# Computed work function, density of states near the Fermi level, surface energy and mean nearest-neighbour distance for a set of films that contain tungsten

Calculated values of the work function, density of states near the Fermi level, surface energy and mean nearest-neighbour distance are presented for 16 films that contain tungsten. The calculations were carried out with Quantum ESPRESSO at the PBE level.

```
crystal,crystal structure,film,work function (eV),DOS within 0.2 eV of the Fermi level (states/eV per atom),surface energy (J/m²),mean nearest-neighbour distance (Å)
NbW2Mo3(010),Amm2,9.0 Å,4.6,0.76,2.880,2.695
WMo(110),CsCl type,4.5 Å,4.5,0.87,2.880,2.583
Ca2WN2(010),C2/m,5.2 Å,2.7,0.53,0.743,2.113
TiVWN3(010),Amm2,4.3 Å,4.1,0.69,2.822,2.018
WP2(010),Cmc2_1,16.8 Å,4.9,0.33,1.411,2.288
VWN2(11-20),P-6m2,5.7 Å,4.5,0.68,2.541,2.014
Ta2W2Mo(110),I4mm,9.1 Å,4.7,0.75,2.907,2.705
Zr3Ru2WSi3(010),Amm2,11.9 Å,3.9,0.65,2.474,2.576
WMoC2(10-10),P-3m1,7.6 Å,4.7,0.38,2.335,2.141
W3Mo2(010),Fmmm,9.0 Å,4.8,0.85,3.107,2.682
NbW(010),Cmmm,13.7 Å,4.6,0.81,2.642,2.757
Pt3W(100),I4/mmm,3.9 Å,5.5,0.89,2.045,2.604
RuWO4(100),Cmmm,6.8 Å,5.6,0.67,1.078,1.899
TaWMo(11-20),P3m1,11.3 Å,4.6,0.66,2.902,2.707
W3SiGe5(010),Fmm2,7.1 Å,4.4,0.66,1.559,2.569
NbW2Mo2(010),Cm,6.8 Å,4.7,1.04,3.031,2.689
```

Across the table, the mean nearest-neighbour distance spans from 1.899 Å in RuWO4(100) up to 2.757 Å in NbW(010). A larger mean nearest-neighbour distance is, for the most part, accompanied by a higher surface energy.

Comparing NbW(010) with W3Mo2(010) illustrates a departure from the trend. With a mean nearest-neighbour distance of 2.757 Å against 2.682 Å, NbW(010) might be expected to follow the pattern, yet its surface energy of 2.642 J/m² is lower than the 3.107 J/m² found for W3Mo2(010). Comparing WMo(110) with W3SiGe5(010), the mean nearest-neighbour distance is almost unchanged (2.583 Å and 2.569 Å), yet the surface energy separates them clearly, with 2.880 J/m² and 1.559 J/m².